For 10 crystals of space group Pm I computed the band gaps with HSE06. The calculations were carried out in VASP 6.6.1, and the table summarizes the results. All calculations start from structures that I relaxed previously with PBEsol. The mean atomic mass column requires no calculation, as it is determined by the formula of each crystal.

| crystal | band gap (eV) | mean atomic mass (u) |
|---|---|---|
| Cd4Hg4SeS7 | 1.1 | 97 |
| Y6ZnSiN8 | 2.3 | 46 |
| Ge2BiSb3Se8 | 0.0 | 97 |
| MgCd3Te4 | 1.9 | 109 |
| Ga3BP2N2 | 0.0 | 39 |
| TaNbO5 | 3.1 | 51 |
| LiAuH2S2 | 1.8 | 45 |
| Ga5Sb2AsP2 | 1.0 | 73 |
| AlGa4In3P8 | 2.1 | 56 |
| Si3Ge5 | 0.9 | 56 |

The mean atomic mass and the band gap show no consistent relation across these crystals.